## Defect formation energy, outward shift of the neighbours and maximum shift of a host atom of oxygen vacancies in crystals that contain oxygen

The table below lists 10 oxygen vacancies in crystals that contain oxygen with their defect formation energy, outward shift of the neighbours and maximum shift of a host atom, all calculated with PBE in VASP.

```json
[
  {"crystal": "Sr2TiNbO6", "crystal structure": "I4/m", "defect": "O vacancy (6-fold site), cell of 29 atoms", "defect formation energy (eV)": 6.084, "mean outward shift of neighbours (Å)": 0.04, "max. shift of a host atom (Å)": 0.06},
  {"crystal": "MgZn4Cd3O8", "crystal structure": "P3m1", "defect": "O vacancy (site 7 of 8), cell of 47 atoms", "defect formation energy (eV)": 4.419, "mean outward shift of neighbours (Å)": -0.02, "max. shift of a host atom (Å)": 0.44},
  {"crystal": "Ga3InO6", "crystal structure": "Cm", "defect": "O vacancy (site 2 of 6), cell of 29 atoms", "defect formation energy (eV)": 4.041, "mean outward shift of neighbours (Å)": -0.06, "max. shift of a host atom (Å)": 0.24},
  {"crystal": "LiTi2BiO6", "crystal structure": "Pmm2", "defect": "O vacancy (next to 2 Li and 2 Ti), cell of 29 atoms", "defect formation energy (eV)": 6.012, "mean outward shift of neighbours (Å)": 0.11, "max. shift of a host atom (Å)": 0.29},
  {"crystal": "ZrHfTi2O8", "crystal structure": "I-4", "defect": "O vacancy (site 2 of 2), cell of 23 atoms", "defect formation energy (eV)": 5.478, "mean outward shift of neighbours (Å)": -0.13, "max. shift of a host atom (Å)": 0.19},
  {"crystal": "CdMoSnO6", "crystal structure": "P312", "defect": "O vacancy, cell of 26 atoms", "defect formation energy (eV)": 3.529, "mean outward shift of neighbours (Å)": 0.28, "max. shift of a host atom (Å)": 0.31},
  {"crystal": "WO3", "crystal structure": "P-1", "defect": "O vacancy (site 1 of 12), cell of 31 atoms", "defect formation energy (eV)": 4.130, "mean outward shift of neighbours (Å)": 0.31, "max. shift of a host atom (Å)": 0.40},
  {"crystal": "GeSn3O8", "crystal structure": "Cmmm", "defect": "O vacancy (site 1 of 3), cell of 23 atoms", "defect formation energy (eV)": 3.792, "mean outward shift of neighbours (Å)": 0.00, "max. shift of a host atom (Å)": 0.39},
  {"crystal": "Bi13O20", "crystal structure": "I23", "defect": "O vacancy (3-fold site), cell of 32 atoms", "defect formation energy (eV)": 0.461, "mean outward shift of neighbours (Å)": 0.24, "max. shift of a host atom (Å)": 0.27},
  {"crystal": "LiAg3O2", "crystal structure": "Ibam", "defect": "O vacancy, cell of 23 atoms", "defect formation energy (eV)": 1.720, "mean outward shift of neighbours (Å)": 0.01, "max. shift of a host atom (Å)": 0.33}
]
```

If we compare the outward shift of the neighbours with the maximum shift of a host atom, no consistent pattern appears for these crystals. Among these crystals, the O vacancy in WO3 has the largest outward shift of the neighbours, at 0.31 Å, and the O vacancy in ZrHfTi2O8 the smallest outward shift of the neighbours, at -0.13 Å. For these energies, the defects are neutral and the pure elements serve as the source and sink of atoms.